We calculated the minimum direct gaps of 8 crystals that contain zirconium with PBE. The calculations used CP2K. The table gives the results. Before these calculations, all structures had been relaxed with PBEsol. Unlike the other columns, the mean atomic mass needs no calculation. The formula gives it.

| crystal | structure | mean atomic mass (u) | minimum direct gap (eV) |
|---|---|---|---|
| ZrSi3C4 | P3m1 | 27.94 | 0.5 |
| ZrSiGe2O8 | Cmm2 | 32.71 | 2.1 |
| ZrGe3O8 | Pmmm | 36.43 | 1.0 |
| Ca2ZrSnO6 | Fm-3m | 38.61 | 3.8 |
| ZrCdF6 | R-3m | 39.70 | 4.5 |
| ZrO2 | Pbca | 41.07 | 3.9 |
| Zr3HfO8 | P-42m | 48.35 | 4.3 |
| ZrSnPb2O6 | P4/mmm | 72.03 | 2.4 |

The minimum direct gap largely follows the mean atomic mass. Crystals with a higher mean atomic mass mostly show a larger minimum direct gap. Compare ZrSnPb2O6 with ZrCdF6. The mean atomic mass of ZrSnPb2O6 is higher, at 72.03 u against 39.70 u. But its minimum direct gap is smaller, at 2.4 eV against 4.5 eV.

Whether every crystal here can be made is not settled by these calculations. Some are hypothetical.